The mean nearest-neighbour distance, c-axis lattice thermal conductivity at 300 K, shear modulus and elastic constant C44 of 7 crystals that contain indium were calculated with PBEsol in VASP 6.6.1, and the results are collected in the following table.

```
crystal	mean nearest-neighbour distance (Å)	c-axis lattice thermal conductivity at 300 K (W/(m K))	shear modulus (GPa)	C44 (GPa)
InAgHg2Te4 (I-42m)	2.772	1	14.2	20
RbInTe2 (I4/mcm)	3.039	2	10.7	9
Sc2Ga3InN6 (P-3m1)	2.171	5	105.2	92
ScInN2 (P4/nmm)	2.231	9	122.0	135
AlGa2InAs4 (P-4m2)	2.482	11	36.9	47
AlInAs2 (R3m)	2.500	16	32.0	28
YInN2 (P-4m2)	2.202	27	33.4	43
```

ScInN2 and RbInTe2 mark the two ends of the elastic constant C44 range, at 135 GPa and 9 GPa respectively. Every crystal occupies the same rank in shear modulus as in elastic constant C44. Separating the 3 crystals that contain nitrogen from the others gives mean elastic constants C44 of 90 GPa and 26 GPa, respectively.